# Table of effective hole mass, minimum direct gap and mean nearest-neighbour distance for crystals of four elements

This section collects effective hole mass, minimum direct gap and mean nearest-neighbour distance for 14 crystals of four elements. All values are my own WC results from SIESTA 5.4.2. The calculations do not establish that each of these crystals can be made, and some of them are purely hypothetical.

| crystal | structure | hole mass (mₑ) | minimum direct gap (eV) | mean nearest-neighbour distance (Å) |
|---|---|---|---|---|
| NaLuTi2O6 | Amm2 | 1.4 | 2.79 | 1.972 |
| MgZn2CdO4 | Pm | 0.5 | 0.74 | 1.998 |
| Zr2HfPb3O9 | Pm | 0.6 | 2.69 | 2.118 |
| Ca2TiPbO6 | Fm-3m | 1.2 | 1.93 | 2.123 |
| Ba2TiPbO6 | P4/mmm | 1.2 | 0.87 | 2.184 |
| NaSc2AgO4 | C2/m | 1.9 | 2.87 | 2.188 |
| Be3Cd3Se5S | P3m1 | 0.4 | 0.94 | 2.322 |
| Rb2KBiF6 | Fm-3m | 1.8 | 4.86 | 2.506 |
| Mg3Cd3Se5S | P3m1 | 0.4 | 1.27 | 2.565 |
| Mg3Pb3Se2S4 | Cm | 0.5 | 1.31 | 2.738 |
| Cs2AgSbCl6 | Fm-3m | 0.3 | 2.27 | 2.844 |
| MgPb2Se2S | P3m1 | 0.2 | 0.73 | 2.884 |
| GeSnTeSe | R3m | 0.1 | 0.32 | 2.887 |
| CsPbBr2Cl | P4/mmm | 0.2 | 1.53 | 3.122 |

- I see a general tendency for minimum direct gap and effective hole mass to increase together.
- The tendency does not hold for Cs2AgSbCl6 and Ba2TiPbO6. Although Cs2AgSbCl6 has the larger minimum direct gap, 2.27 eV compared with 0.87 eV, its effective hole mass of 0.3 mₑ is smaller than the 1.2 mₑ of Ba2TiPbO6.
- At the top end of minimum direct gap is Rb2KBiF6 with 4.86 eV. At the bottom end is GeSnTeSe with 0.32 eV.
- Among the 5 entries that contain selenium, the minimum direct gap averages 0.91 eV. The remaining crystals average 2.28 eV.